## The degree of spin polarisation near the Fermi level, formation energy and density of states near the Fermi level of crystals of four elements

The table below lists the degree of spin polarisation near the Fermi level, formation energy and density of states near the Fermi level of 15 crystals of four elements, all calculated with PBE in VASP.

| crystal | structure | degree of spin polarisation (%) | formation energy (eV/atom) | DOS within 0.2 eV of the Fermi level (states/eV per atom) |
|---|---|---|---|---|
| La2FeMoSn2 | P-4m2 | 34.2 | -0.189 | 1.35 |
| Ti4Cr2CN | P-3m1 | 2.1 | -0.508 | 0.63 |
| AlCdCoRu | P4mm | 47.7 | -0.063 | 1.01 |
| Fe2CoNiB4 | Pm | 55.8 | -0.355 | 0.49 |
| Co3Rh3WMo | P-4m2 | 1.4 | -0.091 | 0.82 |
| Al2FeCoAs2 | R-3m | 28.7 | -0.293 | 0.66 |
| Cs2ZnMoF6 | Fm-3m | 100.0 | -2.299 | 0.77 |
| Ca2RuSnO6 | I4/m | 100.0 | -1.945 | 0.41 |
| ZrRuPb2O6 | P4mm | 57.3 | -1.713 | 0.29 |
| NaNb2FeO6 | P4/mmm | 73.4 | -2.041 | 0.59 |
| K2OsI5Br | I4mm | 98.7 | -0.739 | 0.58 |
| Mg2CoGeO4 | R3m | 100.0 | -1.634 | 0.37 |
| MnCrTl2Cl6 | P4/mmm | 92.2 | -1.043 | 0.09 |
| Mn2Fe3Ni4Pd | P4mm | 50.9 | -0.021 | 0.78 |
| TiMnAsP | P3m1 | 15.4 | -0.702 | 0.69 |

As a general pattern, the formation energy tends to be lower where the degree of spin polarisation near the Fermi level is higher. Some crystals may not follow it. Looking closely, Mn2Fe3Ni4Pd and Ti4Cr2CN do not fit the pattern. The degree of spin polarisation near the Fermi level is 50.9 % for Mn2Fe3Ni4Pd and 2.1 % for Ti4Cr2CN, while the formation energy is -0.021 eV/atom for Mn2Fe3Ni4Pd and -0.508 eV/atom for Ti4Cr2CN, so the formation energy of Mn2Fe3Ni4Pd is higher. For a further exception, take AlCdCoRu and TiMnAsP. You would expect AlCdCoRu, with the higher degree of spin polarisation near the Fermi level of 47.7 % against 15.4 %, to follow the trend. Its formation energy, however, is higher: -0.063 eV/atom for AlCdCoRu compared with -0.702 eV/atom for TiMnAsP. Of the crystals listed, 4 contain oxygen. Their mean degree of spin polarisation near the Fermi level is 82.7 %, while the others have a mean of 47.9 %. Look at Ca2RuSnO6 next to K2OsI5Br. Both have about the same degree of spin polarisation near the Fermi level (100.0 % against 98.7 %), but the formation energy is -1.945 eV/atom for Ca2RuSnO6 and -0.739 eV/atom for K2OsI5Br.